### Longitudinal speed of sound and density of crystals that contain cobalt

Here are 11 crystals that contain cobalt. The columns show longitudinal speed of sound and density. These are calculated values. The method is PET-OMat-S, and the program is UPET.

```
crystal     structure  longitudinal speed of sound (km/s)  density (g/cm³)
Li3CoF6           R-3                                5.05              3.1
LiMgCo12P8      P-6m2                                7.02              6.6
LiScCo4Se8      F-43m                                3.77              5.5
CoIr2Ru            Cm                                5.05             16.7
CoNi2Pt          Cmmm                                5.10             12.6
Fe6CoPt          R-3m                                5.24              9.9
CoCu3            Cmmm                                5.10              9.0
Al2FeCo3        P-3m1                                6.77              6.9
ZnCr4CoO8       F-43m                                7.46              5.0
MnFe2Co          P3m1                                5.72              9.1
CoNi2AuSn4       P2/m                                4.01              9.4
```

- The longitudinal speed of sound and the density show no clear relation in this table.
- The top value of the density belongs to CoIr2Ru: 16.7 g/cm³. The bottom value belongs to Li3CoF6: 3.1 g/cm³.
- Split the table into two groups. The 3 crystals that contain lithium have a mean density of 5.1 g/cm³. The rest average 9.8 g/cm³.